Computed distance to the site's neighbours and change in volume per atom for a set of point defects in crystals that contain zinc

Here we look at 16 point defects in crystals that contain zinc. Their distance to the site's neighbours and change in volume per atom, as listed below, are results of calculations with PBE, performed in VASP 6.6.1.

<table>
<tr><th>crystal</th><th>crystal structure</th><th>defect</th><th>mean distance to neighbours (Å)</th><th>change in volume (%)</th></tr>
<tr><td>Zn8SeS7</td><td>P3m1</td><td>4.17% Li</td><td>2.409</td><td>-0.07</td></tr>
<tr><td>Zn2CdSb2P4</td><td>P-42m</td><td>Ga-doped, cell of 36 atoms</td><td>2.542</td><td>-0.30</td></tr>
<tr><td>Mg4Zn3O7</td><td>R-3m</td><td>16.7% Al</td><td>1.983</td><td>1.94</td></tr>
<tr><td>Zn2Pt</td><td>antifluorite</td><td>Ni-doped, cell of 24 atoms</td><td>2.486</td><td>-1.67</td></tr>
<tr><td>MgZn5O6</td><td>R3</td><td>Al-doped, cell of 24 atoms</td><td>1.814</td><td>-0.19</td></tr>
<tr><td>ZnBeO2</td><td>Pmn2_1</td><td>12.5% Ga, −2% biaxial strain in the (001) plane</td><td>1.898</td><td>0.80</td></tr>
<tr><td>Zn4CdTeS4</td><td>R3m</td><td>Al-doped, cell of 30 atoms</td><td>2.424</td><td>1.19</td></tr>
<tr><td>Mg2ZnO3</td><td>P-3m1</td><td>S-doped, cell of 54 atoms</td><td>2.325</td><td>3.16</td></tr>
<tr><td>Mg2ZnAg</td><td>Heusler</td><td>Cd-doped, cell of 32 atoms</td><td>2.937</td><td>0.83</td></tr>
<tr><td>MgZnSe2</td><td>R3m</td><td>Ga-doped, cell of 28 atoms</td><td>2.607</td><td>0.76</td></tr>
<tr><td>LaZnSbO</td><td>P4/nmm</td><td>S-doped, cell of 32 atoms</td><td>2.682</td><td>2.91</td></tr>
<tr><td>ZnO</td><td>wurtzite</td><td>25% Ga</td><td>2.003</td><td>3.41</td></tr>
<tr><td>MgZnTe2</td><td>Cm</td><td>25% Ag</td><td>2.788</td><td>-1.00</td></tr>
<tr><td>ZnCdO2</td><td>P3m1</td><td>12.5% N</td><td>2.064</td><td>-0.43</td></tr>
<tr><td>Mg2ZnCdO4</td><td>P4mm</td><td>P-doped, cell of 32 atoms</td><td>2.498</td><td>7.50</td></tr>
<tr><td>Ca4ZnO5</td><td>I4/m</td><td>25% Ga</td><td>2.421</td><td>-0.24</td></tr>
</table>

Of the crystals in the table, Cd-doped Mg2ZnAg has the largest distance to the site's neighbours, 2.937 Å, and Al-doped MgZn5O6 has the smallest, 1.814 Å. If we compare change in volume per atom and distance to the site's neighbours, no consistent pattern emerges in this set. It is useful to divide the table into two groups. For the 9 crystals that contain oxygen, the mean distance to the site's neighbours is 2.188 Å. For the other crystals it is 2.599 Å.